Crystals of space group Pmmm compared by longitudinal speed of sound, volume per atom and Poisson's ratio

Using the unnamed code with r2SCAN, longitudinal speed of sound, volume per atom and Poisson's ratio were calculated for 6 crystals of space group Pmmm. The table gives the results.

| crystal | longitudinal speed of sound (km/s) | volume per atom (Å³) | Poisson's ratio |
|---|---|---|---|
| NiCuO2 | 6.2 | 10.236 | 0.40 |
| VNi4Mo | 6.4 | 11.578 | 0.32 |
| Al4NiPtIrRu | 5.8 | 13.131 | 0.30 |
| Al4NiPt2Ru | 5.4 | 13.391 | 0.34 |
| TiCu2Mo | 5.4 | 13.678 | 0.38 |
| HfVSi2 | 5.4 | 15.067 | 0.31 |

- At 15.067 Å³, the volume per atom of HfVSi2 is the largest in the set, while NiCuO2 sits at the bottom with 10.236 Å³.
- Crystals with a higher longitudinal speed of sound mostly have a smaller volume per atom, though not in every case.
- VNi4Mo and NiCuO2 go against this: VNi4Mo has the higher longitudinal speed of sound (6.4 km/s against 6.2 km/s), yet its volume per atom is larger, 11.578 Å³ against 10.236 Å³.